# Crystals that contain niobium: shear modulus and bulk modulus

For 17 crystals that contain niobium, the table gives the shear modulus and bulk modulus as calculated with PET-OMat-S in UPET.

```
crystal	structure	shear modulus (GPa)	bulk modulus (GPa)
NbMo3N4	P2/m	204.58	331.88
Ta5NbN6	Cm	179.73	307.48
Ta5NbC2N4	Imm2	170.45	292.44
TiTaNb2C4	P2/m	171.03	284.40
NbW6	Fmmm	121.20	274.88
Nb2CrN3	I4/mmm	110.30	270.04
Hf2TaNb2CN4	Cm	120.24	262.95
Nb2Cr2CN	P4mm	135.89	252.38
NbWMo2Si2C2	P3m1	115.32	236.91
TaNb3C2N2	Cm	66.39	232.80
TaNbW2	Cmm2	71.05	229.23
Nb2V3WC3	R3	97.35	223.62
Hf2Nb4C5	C2	150.42	221.57
HfNbRu4Si4	P4/mmm	60.43	196.63
TaNbMo2P4	Imm2	127.64	196.63
Ta2Nb3Mo	P-3m1	24.20	185.67
TaNb5As6	Amm2	93.86	160.65
```

Crystals with a higher shear modulus mostly have a higher bulk modulus as well. Hf2Nb4C5 and Nb2CrN3 break the tendency. The shear modulus is higher for Hf2Nb4C5 (150.42 GPa, against 110.30 GPa), while the bulk modulus is lower for Hf2Nb4C5 (221.57 GPa, against 270.04 GPa).